Calculations with PBEsol in GPAW gave the band gap and mean nearest-neighbour distance of the 16 sheets that contain indium in this table.

```
crystal	band gap (eV)	mean nearest-neighbour distance (Å)
InSnSbTe4	0.3	2.9950
InBiTe2Se	0.6	2.9364
ScInSnTe4	0.0	2.9363
LuInAsCl	1.5	2.7733
InSbTeSeS	0.7	2.7580
In3Sb3Te3SeS5	0.8	2.7421
In4Te2SeS	1.0	2.6840
In4Te3S3	0.0	2.6510
Al4In2Te3Se3	1.6	2.5444
Al5InTe3Se3	1.8	2.5337
Al3GaIn2Se6	2.1	2.4687
Al4GaInSe6	2.0	2.4547
Al4In2TeSe3S2	2.0	2.4306
Al2GaIn3S6	2.1	2.4121
Al3GaIn2S9	1.6	2.3617
In2Si2TeS5	1.7	2.2805
```

Of these, InSnSbTe4 has the largest mean nearest-neighbour distance (2.9950 Å) and In2Si2TeS5 the smallest mean nearest-neighbour distance (2.2805 Å). As a tendency, the mean nearest-neighbour distance is smaller where the band gap is larger.

Al3GaIn2Se6 breaks this tendency: its band gap is larger than that of In2Si2TeS5 (2.1 eV against 1.7 eV), yet its mean nearest-neighbour distance is larger (2.4687 Å against 2.2805 Å). Compare LuInAsCl with In4Te3S3 as well. The band gap of LuInAsCl is larger (1.5 eV versus 0.0 eV), while its mean nearest-neighbour distance is larger (2.7733 Å versus 2.6510 Å), which is another exception.